For 9 crystals that contain titanium, the volume per atom and band gap were calculated with PBE+U. The calculations were run in VASP 6.6.1, and the results are collected in the table below.

| crystal | volume per atom (Å³) | band gap (eV) |
|---|---|---|
| Sr2TiTaO6 (P4/mmm) | 13.036 | 0.000 |
| Ti4TeO3 (P-6m2) | 12.860 | 0.000 |
| TiSiO4 (Pmn2_1) | 9.516 | 1.904 |
| SrTiO3 (P4mm) | 12.431 | 2.147 |
| TiSnPb2O6 (Fm-3m) | 13.350 | 2.518 |
| ZrTiO4 (I-4m2) | 13.285 | 2.533 |
| Ba2ZrTiO6 (Fm-3m) | 14.163 | 2.633 |
| ZrTi2Si3O12 (P1) | 17.209 | 4.164 |
| Zr2TiSi3O12 (P2) | 16.549 | 4.226 |

In general, the band gap rises with the volume per atom, though not in every case. Sr2TiTaO6 and SrTiO3 run against this tendency. Sr2TiTaO6 has the larger volume per atom (13.036 Å³ against 12.431 Å³), yet its band gap is smaller (0.000 eV against 2.147 eV).

The volume per atom ranges from 9.516 Å³ for TiSiO4 to 17.209 Å³ for ZrTi2Si3O12. Sr2TiTaO6 and ZrTiO4 have nearly the same volume per atom, at 13.036 Å³ and 13.285 Å³. Their band gaps, however, differ clearly: 0.000 eV and 2.533 eV. The mean volume per atom is 15.302 Å³ for the 4 crystals that contain zirconium. It is 12.239 Å³ for all other crystals in the table.